We use the unnamed code with PBEsol to calculate the mean nearest-neighbour distance, density, formation energy and bulk modulus of 12 crystals that contain aluminium. The table shows the results.

\begin{tabular}{lrrrr}
\hline
crystal & mean nearest-neighbour distance (Å) & density (g/cm³) & formation energy (eV/atom) & bulk modulus (GPa) \\
\hline
AlPO4 (C222\_1) & 1.569 & 2.218 & -2.685 & 11 \\
AlAgSiS4 (I-4) & 2.208 & 3.233 & -0.728 & 43 \\
Mg4AlIn3 (R-3m) & 3.048 & 4.408 & -0.052 & 48 \\
AlIn (P4/mmm) & 3.071 & 5.588 & 0.149 & 55 \\
La2AlSi (Amm2) & 2.856 & 5.248 & -0.584 & 57 \\
AlGa2In2As5 (R3m) & 2.486 & 5.147 & -0.264 & 63 \\
ScAlInBP4 (Cm) & 2.209 & 3.693 & -0.324 & 78 \\
Al3AsP2 (Cc) & 2.382 & 2.842 & -0.529 & 82 \\
Al5AsP4 (Imm2) & 2.376 & 2.650 & -0.548 & 84 \\
Al6Ag (R-3) & 2.823 & 3.921 & -0.008 & 88 \\
AlGa2Cu3O6 (C2/m) & 1.874 & 5.933 & -1.618 & 172 \\
ScAl2GaN4 (Pm) & 1.918 & 4.028 & -1.254 & 180 \\
\hline
\end{tabular}

Of all the crystals here, AlIn shows the largest mean nearest-neighbour distance, at 3.071 Å, while AlPO4 shows the smallest mean nearest-neighbour distance, at 1.569 Å. The mean nearest-neighbour distance and the formation energy mostly rise together: a larger mean nearest-neighbour distance usually comes with a higher formation energy. The trend breaks for La2AlSi and ScAlInBP4. Although the mean nearest-neighbour distance of La2AlSi is larger (2.856 Å, compared with 2.209 Å for ScAlInBP4), the formation energy of La2AlSi is lower (−0.584 eV/atom, compared with −0.324 eV/atom).